Table of density, band gap and volume per atom for crystals that contain oxygen

This table gives density, band gap and volume per atom for 15 crystals that contain oxygen. None of these values are measured. They come from LDA calculations carried out in SIESTA 5.4.2.

```
crystal           structure  density (g/cm³)  band gap (eV)  volume per atom (Å³)
Ta3NbO8                P2/m              9.3           0.00                 11.41
CuAgO                  Cmcm              8.3           0.76                 12.51
HfSnO4                 Cmmm              8.2           2.10                 12.16
Ta2SbAsO8                P1              7.7           2.29                 12.36
Cd2SO                P4/mmm              7.2           0.00                 15.78
InCuO2                  R3m              6.7           0.00                 13.08
Cd4S3O                Pm-3m              6.7           0.00                 17.51
SrSnO3     cubic perovskite              6.4           1.18                 13.22
NaNb2AgO6                R3              5.9           1.67                 11.63
SbPO4                  Cmmm              5.5           0.00                 10.83
MgZnO2                 C2/m              5.5           2.41                  9.22
Ca2VSbO6               I4/m              5.0           0.00                 11.51
AlCuO2                  R3m              4.8           0.00                 10.63
KLiNb2O6                 R3              4.6           2.61                 11.83
LiYO2              P6_3/mmc              3.6           3.38                 14.54
```

- The density and the volume per atom do not appear to be related in any clear way for these crystals.
- Density is the mean atomic mass divided by the volume per atom. With the mass in u and the volume in Å³, multiplying the quotient by 1.6605 gives the density in g/cm³.
- The volume per atom ranges from 9.22 Å³ for MgZnO2 to 17.51 Å³ for Cd4S3O.